This table holds calculated minimum direct gap and effective electron mass for 10 crystals that contain tin. The method is PBE+D3, the program CP2K 2026.2. Relaxation of the structures was done separately, with PBEsol. Unlike the other columns, the mean atomic mass comes from the formula alone.

```
crystal,structure,minimum direct gap (eV),electron mass (mₑ),mean atomic mass (u)
SnTeO4,Cmmm,1.766,0.42,52
KLaSn2O6,P4/mmm,1.757,0.19,51
Cd4Si2GeSnN8,P1,1.256,0.19,51
SnO2,rutile,0.913,0.17,50
SiSnC2,P6_3mc,2.900,0.35,43
Zn4Si2GeSnN8,P1,2.058,0.24,39
SnSiO4,C222_1,3.084,0.55,35
Mg2SiSnN4,I-4,2.660,0.27,31
Si3SnO8,R3m,3.177,0.70,28
Si3SnO8,Immm,3.436,0.34,28
```

Si3SnO8 (Immm) has the largest minimum direct gap, 3.436 eV, and SnO2 the smallest, 0.913 eV. Crystals with a larger minimum direct gap mostly have a lower mean atomic mass. Against this tendency, SnTeO4 has a larger minimum direct gap than SnO2 (1.766 eV against 0.913 eV) and yet a higher mean atomic mass (52 u against 50 u).